## Table of density, band gap and mean nearest-neighbour distance: crystals that contain lithium

I used VASP 6.6.1 with r2SCAN+rVV10 to calculate the density, band gap and mean nearest-neighbour distance of the 19 crystals that contain lithium in this table. The mean atomic mass needs no calculation beyond the formula itself.

| crystal | mean atomic mass (u) | density (g/cm³) | band gap (eV) | mean nearest-neighbour distance (Å) |
|---|---|---|---|---|
| LiIn2Pt (Heusler) | 107.92 | 10.312 | 0.000 | 2.8262 |
| LiAu (CsCl type) | 101.95 | 11.568 | 0.000 | 2.6689 |
| Li2AgAu (Heusler) | 79.68 | 9.006 | 0.000 | 2.6723 |
| LiScRhSb (F-43m) | 69.14 | 7.009 | 1.024 | 2.7711 |
| LiI (I4/mmm) | 66.92 | 3.542 | 4.539 | 2.8201 |
| LiAsSe2 (R-3m) | 59.95 | 4.930 | 1.117 | 2.7115 |
| LiAg (CsCl type) | 57.41 | 6.236 | 0.000 | 2.7079 |
| LiBr (I4/mmm) | 43.42 | 3.013 | 5.244 | 2.6025 |
| LiSe (P6_3/mmc) | 42.96 | 3.723 | 0.419 | 2.5789 |
| Li2TaNbO6 (C2) | 38.37 | 5.484 | 4.059 | 1.9858 |
| LiCu3O2 (R-3m) | 38.26 | 5.101 | 1.451 | 1.8162 |
| Li2MgSnS4 (Pc) | 35.64 | 2.689 | 3.040 | 2.4070 |
| LiZnP (half-Heusler) | 34.43 | 3.724 | 1.524 | 2.4639 |
| Li2PtH4 (I4/mmm) | 30.43 | 5.460 | 2.174 | 1.8035 |
| LiZnN (half-Heusler) | 28.78 | 4.997 | 1.072 | 2.1041 |
| LiGaO2 (P4mm) | 27.17 | 3.494 | 0.521 | 1.8816 |
| Li3VNi3O8 (R-3m) | 25.06 | 4.625 | 0.000 | 1.9396 |
| Li3As (P6/mmm) | 23.94 | 1.864 | 1.159 | 2.5162 |
| LiCl (I4/mmm) | 21.20 | 1.798 | 6.319 | 2.4446 |

On the whole, the density is higher where the mean atomic mass is higher. One pair that does not fit is LiI (mean atomic mass 66.92 u, density 3.542 g/cm³) and Li2PtH4 (mean atomic mass 30.43 u, density 5.460 g/cm³). The mean atomic mass of LiI is higher, and still its density is lower. Although the atoms of LiI are heavier than those of Li2PtH4, LiI is less dense. The reason is the volume per atom: 31.4 Å³ for LiI against 9.3 Å³ for Li2PtH4. Density is mean atomic mass divided by that volume. LiBr and LiZnN also go against the trend: LiBr has the higher mean atomic mass (43.42 u against 28.78 u), yet its density is lower, 3.013 g/cm³ against 4.997 g/cm³ for LiZnN. The larger volume per atom of LiBr, 23.9 Å³ against 9.6 Å³ for LiZnN, makes it the less dense crystal, even with its heavier atoms. Density is mean atomic mass over volume per atom, so nothing else is needed to explain this.